# Crystals of three elements and their density, formation energy and volume per atom

Below are 7 crystals of three elements with their density, formation energy and volume per atom. The values come from calculations with SevenNet-0, run in SevenNet. The column for mean atomic mass follows directly from each formula.

| crystal | density (g/cm³) | mean atomic mass (u) | formation energy (eV/atom) | volume per atom (Å³) |
|---|---|---|---|---|
| Fe7CoPt8 (Cmmm) | 15.06 | 125.66 | -0.180 | 13.852 |
| TaW2N3 (P-62c) | 15.25 | 98.44 | -0.434 | 10.717 |
| InH2F (P4/mmm) | 3.65 | 33.96 | -0.576 | 15.462 |
| NbV2Pt (Ama2) | 10.64 | 97.47 | -0.347 | 15.210 |
| TiWB3 (Cmcm) | 9.21 | 52.83 | -0.679 | 9.521 |
| MgAl2O4 (spinel) | 3.46 | 20.32 | -3.015 | 9.742 |
| FeAsI (Pmn2_1) | 7.35 | 85.89 | -0.054 | 19.404 |

The volume per atom and the formation energy tend to rise together. A larger volume per atom mostly goes with a higher formation energy. InH2F is an exception. Its volume per atom is larger than that of Fe7CoPt8 (15.462 Å³ against 13.852 Å³). But its formation energy is lower: -0.576 eV/atom against -0.180 eV/atom. The formation energy is highest for FeAsI (-0.054 eV/atom) and lowest for MgAl2O4 (-3.015 eV/atom).